### Summary: densities of states near the Fermi level of crystals that contain ruthenium

I calculated the densities of states near the Fermi level of 16 crystals that contain ruthenium with LDA, using FLEUR MaX-R8.1, and the values are collected below. The calculations start from structures previously relaxed with PBEsol. The mean atomic mass is taken from the formula and is not an output of the calculations.

| crystal | structure | DOS within 0.2 eV of the Fermi level (states/eV per atom) | mean atomic mass (u) |
|---|---|---|---|
| LaRu2Si2 | I4/mmm | 0.434 | 79.44 |
| TiTaRu2 | P4/mmm | 0.783 | 107.74 |
| HfRu2N3 | P-3m1 | 0.616 | 70.44 |
| TaAlAgRu | I-4m2 | 0.938 | 104.22 |
| AlRu | CsCl type | 0.772 | 64.03 |
| TaAlNiRu | P4mm | 0.839 | 91.92 |
| NbRu | P4/mmm | 1.166 | 96.99 |
| TiRu2W | P4/mmm | 0.723 | 108.46 |
| AlRu3 | Fm-3m | 1.296 | 82.55 |
| TaRuN | P4/nmm | 0.725 | 98.68 |
| NiRu3 | Pmmm | 1.203 | 90.48 |
| NiRu2 | fluorite | 1.613 | 86.94 |
| ZrTiRuN3 | P3m1 | 0.387 | 47.03 |
| PtRu7 | Fmm2 | 0.852 | 112.82 |
| TiAlPtRu | P4mm | 0.524 | 92.75 |
| GaRu | CsCl type | 0.875 | 85.40 |

NiRu2 has the highest density of states near the Fermi level in the table (1.613 states/eV per atom), and ZrTiRuN3 has the lowest density of states near the Fermi level (0.387 states/eV per atom). I find no clear link between the mean atomic mass and the density of states near the Fermi level in this set. Averaged over the 3 crystals that contain nickel, the density of states near the Fermi level is 1.218 states/eV per atom, against 0.776 states/eV per atom for the rest. With a mean atomic mass of 86.94 u for NiRu2 and 85.40 u for GaRu, the two are close, yet the density of states near the Fermi level differs clearly: 1.613 states/eV per atom against 0.875 states/eV per atom.